For each of the 11 films that contain ruthenium below, the mean nearest-neighbour distance, density of states near the Fermi level and work function were calculated with LDA, using VASP 6.6.1.

```
crystal	crystal structure	film	mean nearest-neighbour distance (Å)	DOS within 0.2 eV of the Fermi level (states/eV per atom)	work function (eV)
RhRu2(111)	–	13 Å, Rh at the surface	2.62	1.142	5.342
AgIrRu2(110)	–	8 Å, Ag at the surface	2.61	1.223	5.226
PdRu2(111)	–	13 Å, Pd at the surface	2.60	1.197	5.313
Ti2IrRu(110)	–	9 Å, Ir at the surface	2.57	0.544	4.805
Ti2RhRu(110)	–	9 Å, Rh at the surface	2.57	0.645	4.751
TiRu(110)	–	9 Å, Ru at the surface	2.56	0.726	4.851
AlRu(110)	–	12 Å, Al at the surface	2.55	0.884	4.981
MgAl2Ru3(110)	–	12 Å, Mg at the surface	2.55	1.049	4.087
TiAl2Ru3(110)	–	12 Å, Ti at the surface	2.53	0.628	4.965
Ti2NiRu(110)	–	9 Å, Ni at the surface	2.49	0.711	4.253
RuWN2(11-20)	P3m1	4.2 Å	1.93	0.478	4.306
```

In terms of mean nearest-neighbour distance, RhRu2(111) comes top with 2.62 Å and RuWN2(11-20) bottom with 1.93 Å. As a rule, though not always, a larger work function comes with a larger mean nearest-neighbour distance. AlRu(110) and Ti2IrRu(110) run against this trend. The work function of AlRu(110) is larger (4.981 eV versus 4.805 eV), while its mean nearest-neighbour distance is smaller (2.55 Å versus 2.57 Å).